# Calculated Fermi velocity and density of states near the Fermi level for crystals of two elements

LDA calculations in SIESTA 5.4.2 supplied the Fermi velocity and density of states near the Fermi level of the 10 crystals of two elements in the following table. Structural relaxation preceded these calculations and was done with PBE. The column of mean atomic mass derives from the formula alone, not from the calculations.

```
crystal,mean Fermi velocity (×10⁵ m/s),DOS within 0.2 eV of the Fermi level (states/eV per atom),mean atomic mass (u)
Al2Ni (Immm),7.870,0.263,38
InCu (P4/mmm),11.464,0.356,89
InSn (P4/mmm),11.107,0.488,117
NbN (zinc blende),3.819,0.683,53
Fe3Co (Cmmm),3.183,0.855,57
IrRu (P4/mmm),6.688,0.937,147
CuIr (Cmmm),4.104,1.020,128
VPt3 (Cu3Au type),2.553,1.149,159
AlMo2 (fluorite),3.251,1.310,73
NiRu (Cmmm),2.610,1.939,80
```

The density of states near the Fermi level and the Fermi velocity broadly run against each other: crystals whose density of states near the Fermi level is higher mostly have a lower Fermi velocity. A departure from this is found for IrRu and NbN. Although the density of states near the Fermi level of IrRu is higher (0.937 states/eV per atom versus 0.683 states/eV per atom), its Fermi velocity is higher (6.688 ×10⁵ m/s versus 3.819 ×10⁵ m/s). The highest density of states near the Fermi level belongs to NiRu (1.939 states/eV per atom) and the lowest to Al2Ni (0.263 states/eV per atom).